Computed longitudinal speed of sound and density of crystals of space group P1

We calculated the longitudinal speed of sound and density of 18 crystals of space group P1 with MACE-MPA-0. The calculations were run in MACE, and the results are collected in the table below.

```
crystal	longitudinal speed of sound (km/s)	density (g/cm³)
Ta4Nb2CN2	5.76	12.698
Al3PdPt3Ge	4.34	11.800
HfW3Se8	3.69	9.260
LuTaO4	5.09	9.083
NiPd5Sn8	3.79	8.803
AlIn5WO12	5.85	6.924
ZnCd2Hg3Te6	2.89	6.446
HfSnSe2S2	3.39	6.384
Y2Sc2InN5	7.59	5.725
TaNb5O15	5.16	5.175
KNaLi6Pb2O8	4.56	4.737
AlGa7C2O8	5.54	4.437
RbK3Sn2I12	1.70	4.011
Na2Ga2Si3GeO12	6.83	3.969
HfSi2SnO8	4.21	3.445
HfSi4Ge3O16	4.19	3.051
Na7AgB4O10	5.16	2.934
KNa7B4O10	5.50	2.452
```

The longitudinal speed of sound ranges from 1.70 km/s for RbK3Sn2I12 to 7.59 km/s for Y2Sc2InN5. For these crystals the density and the longitudinal speed of sound appear unrelated, at least in any way that is clear from the table. A similar density does not guarantee a similar longitudinal speed of sound. For RbK3Sn2I12 and Na2Ga2Si3GeO12 the density is 4.011 g/cm³ and 3.969 g/cm³, while the longitudinal speed of sound is 1.70 km/s and 6.83 km/s. Averaged over the 4 crystals that contain tin, the longitudinal speed of sound is 3.27 km/s, compared with 5.15 km/s for the rest.